### Computed work function and density of states near the Fermi level for a set of films that contain platinum

What follows is a table of 11 films that contain platinum together with their work function and density of states near the Fermi level, each value calculated with PBE in CP2K. The geometries entering the workflow had already been relaxed using LDA, not the method of the property calculations.

| crystal | crystal structure | film | work function (eV) | DOS within 0.2 eV of the Fermi level (states/eV per atom) |
|---|---|---|---|---|
| PdPt(100) | P4/nmm | 4.1 Å | 4.9 | 2.46 |
| MnPt3(111) | Cu3Au type | 4.4 Å | 5.1 | 1.07 |
| Au2PtIr(11-20) | P-6m2 | 6.9 Å | 5.1 | 0.96 |
| CuPt(110) | P4mm | 7.7 Å | 5.2 | 0.75 |
| Pt3Se4S2(010) | Cm | 7.4 Å | 5.0 | 0.52 |
| InPt2As(100) | Pmn2_1 | 5.5 Å | 4.7 | 0.51 |
| NiPtSi2(010) | Pmc2_1 | 11.5 Å | 4.8 | 0.49 |
| CuPtSn2(10-10) | P-3m1 | 10.6 Å | 4.4 | 0.47 |
| PdPtSi2(010) | Pmc2_1 | 17.8 Å | 4.9 | 0.42 |
| Pt2SiGe(010) | Pmc2_1 | 17.9 Å | 4.6 | 0.37 |
| LuPtBi(110) | half-Heusler | 11.5 Å | 3.7 | 0.18 |

Of the crystals in the table, CuPt(110) has the largest work function, at 5.2 eV, and LuPtBi(110) the smallest work function, at 3.7 eV. Across the table, crystals with a higher density of states near the Fermi level mostly have a larger work function as well, although the link is not strict. Not every pair fits the tendency. The density of states near the Fermi level of PdPt(100) (2.46 states/eV per atom) is higher than that of CuPt(110) (0.75 states/eV per atom), but the work function of PdPt(100), 4.9 eV, is smaller than the 5.2 eV found for CuPt(110).